We calculate the density, mean nearest-neighbour distance and formation energy of 11 crystals that contain nitrogen with PBE in VASP 6.6.1 and collect the values in the table below.

\begin{tabular}{lrrrr}
\hline
crystal & structure & density (g/cm³) & mean nearest-neighbour distance (Å) & formation energy (eV/atom) \\
\hline
Zr3Hf2CN4 & I4mm & 9.6 & 2.277 & -1.6161 \\
Hf3TiN2 & Cc & 11.5 & 2.171 & -1.2425 \\
HfV2MoN4 & P2/m & 9.0 & 2.141 & -0.9304 \\
TaNb5C2N4 & C2/m & 9.1 & 2.191 & -0.9051 \\
ZrIn2S2N2 & P-6m2 & 5.4 & 2.427 & -0.3689 \\
NbCrW3N5 & P3m1 & 12.6 & 2.160 & -0.3627 \\
Mg3ZnGe2Sn2N8 & P1 & 5.0 & 1.981 & -0.3575 \\
Li7Ag2N3 & R-3m & 3.6 & 2.057 & -0.2592 \\
Re2N & P6\_3/mmc & 18.4 & 2.181 & 0.0318 \\
TlMo3N & Pm-3m & 11.4 & 2.273 & 0.1348 \\
Ga2TeN & R-3m & 6.6 & 2.484 & 0.2808 \\
\hline
\end{tabular}

The formation energy peaks at 0.2808 eV/atom for Ga2TeN and bottoms out at −1.6161 eV/atom for Zr3Hf2CN4. Knowing the mean nearest-neighbour distance tells us little about the formation energy here.